Calculated values of density of states near the Fermi level and Fermi velocity for crystals that contain silver

For 16 crystals that contain silver, the density of states near the Fermi level and Fermi velocity were calculated with PBE using Quantum ESPRESSO. The results are tabulated below. Before these calculations, the structures were relaxed with PBEsol. The mean atomic mass in the table was not a calculated result but followed from the formula.

| crystal | DOS within 0.2 eV of the Fermi level (states/eV per atom) | mean atomic mass (u) | mean Fermi velocity (×10⁵ m/s) |
|---|---|---|---|
| AlAg (R-3m) | 0.322 | 67.4 | 10.056 |
| AgMo (Pmma) | 0.821 | 101.9 | 3.866 |
| AgIr3 (Cmmm) | 1.540 | 171.1 | 3.227 |
| FeAgO2 (R-3m) | 0.851 | 48.9 | 1.156 |
| CrAgO2 (R-3m) | 0.593 | 48.0 | 1.683 |
| InAgAu2 (P3m1) | 0.241 | 154.2 | 10.524 |
| CoAgB2 (Amm2) | 0.412 | 47.1 | 2.880 |
| AlCuAg (Pmmm) | 0.351 | 66.1 | 9.135 |
| CoAg (P3m1) | 0.548 | 83.4 | 4.906 |
| ZnAg3 (Cu3Au type) | 0.267 | 97.2 | 12.400 |
| InAg (WC type) | 0.282 | 111.3 | 11.290 |
| Ni2AgGe (Heusler) | 0.580 | 74.5 | 5.662 |
| InNi2Ag (Heusler) | 0.586 | 85.0 | 5.465 |
| ScAg2 (I4/mmm) | 0.394 | 86.9 | 5.180 |
| MgAg3 (I4/mmm) | 0.284 | 87.0 | 12.903 |
| MgAg (R-3m) | 0.314 | 66.1 | 11.269 |

In general, the Fermi velocity was lower where the density of states near the Fermi level was higher. An exception appeared between InNi2Ag and CoAgB2. The density of states near the Fermi level was 0.586 states/eV per atom for InNi2Ag and 0.412 states/eV per atom for CoAgB2, but the Fermi velocity was 5.465 ×10⁵ m/s and 2.880 ×10⁵ m/s, so the Fermi velocity of InNi2Ag was higher. The highest Fermi velocity in the table belonged to MgAg3 (12.903 ×10⁵ m/s), the lowest to FeAgO2 (1.156 ×10⁵ m/s).